# Films with (100) faces and their calculated work function, surface energy and density of states near the Fermi level

The table below lists the work function, surface energy and density of states near the Fermi level of 11 films with (100) faces, calculated with PBE in GPAW.

```json
[
  {"crystal": "Pt2SiGe(100)", "crystal structure": "Pmma", "film": "7.5 Å", "work function (eV)": 4.91, "surface energy (J/m²)": 0.6, "DOS within 0.2 eV of the Fermi level (states/eV per atom)": 0.287},
  {"crystal": "Al6Co(100)", "crystal structure": "C2/m", "film": "12.9 Å", "work function (eV)": 4.13, "surface energy (J/m²)": 0.7, "DOS within 0.2 eV of the Fermi level (states/eV per atom)": 0.388},
  {"crystal": "HgPtPb4(100)", "crystal structure": "I422", "film": "7.6 Å", "work function (eV)": 3.82, "surface energy (J/m²)": 0.3, "DOS within 0.2 eV of the Fermi level (states/eV per atom)": 0.517},
  {"crystal": "HfTiSi2(100)", "crystal structure": "Pmn2_1", "film": "5.6 Å", "work function (eV)": 3.94, "surface energy (J/m²)": 1.8, "DOS within 0.2 eV of the Fermi level (states/eV per atom)": 0.523},
  {"crystal": "TiNbSi2Ge2(100)", "crystal structure": "C2", "film": "6.5 Å", "work function (eV)": 4.25, "surface energy (J/m²)": 1.7, "DOS within 0.2 eV of the Fermi level (states/eV per atom)": 0.569},
  {"crystal": "MnGeSn(100)", "crystal structure": "P4/nmm", "film": "4.3 Å", "work function (eV)": 4.24, "surface energy (J/m²)": 0.7, "DOS within 0.2 eV of the Fermi level (states/eV per atom)": 0.623},
  {"crystal": "Mo2SiGe(100)", "crystal structure": "P2_1", "film": "14.8 Å", "work function (eV)": 4.29, "surface energy (J/m²)": 1.8, "DOS within 0.2 eV of the Fermi level (states/eV per atom)": 0.730},
  {"crystal": "Hf3Ge2(100)", "crystal structure": "P4/mbm", "film": "10.8 Å", "work function (eV)": 3.86, "surface energy (J/m²)": 2.1, "DOS within 0.2 eV of the Fermi level (states/eV per atom)": 0.878},
  {"crystal": "TaMo(100)", "crystal structure": "Cmmm", "film": "8.1 Å", "work function (eV)": 3.87, "surface energy (J/m²)": 3.1, "DOS within 0.2 eV of the Fermi level (states/eV per atom)": 1.167},
  {"crystal": "TiPt(100)", "crystal structure": "Pmma", "film": "9.3 Å", "work function (eV)": 4.31, "surface energy (J/m²)": 1.8, "DOS within 0.2 eV of the Fermi level (states/eV per atom)": 1.249},
  {"crystal": "Ni3Cu(100)", "crystal structure": "I4/mmm", "film": "7.1 Å", "work function (eV)": 4.82, "surface energy (J/m²)": 2.0, "DOS within 0.2 eV of the Fermi level (states/eV per atom)": 1.457}
]
```

Of all entries, TaMo(100) shows the highest surface energy, 3.1 J/m², and HgPtPb4(100) the lowest, 0.3 J/m². There is a tendency for the surface energy to increase along with the density of states near the Fermi level: crystals with a higher density of states near the Fermi level mostly have a higher surface energy. An exception is MnGeSn(100): its density of states near the Fermi level (0.623 states/eV per atom) is higher than that of HfTiSi2(100) (0.523 states/eV per atom), yet its surface energy (0.7 J/m²) is lower than that of HfTiSi2(100) (1.8 J/m²). A similar density of states near the Fermi level does not imply a similar surface energy, as HgPtPb4(100) (0.517 states/eV per atom, 0.3 J/m²) and HfTiSi2(100) (0.523 states/eV per atom, 1.8 J/m²) show.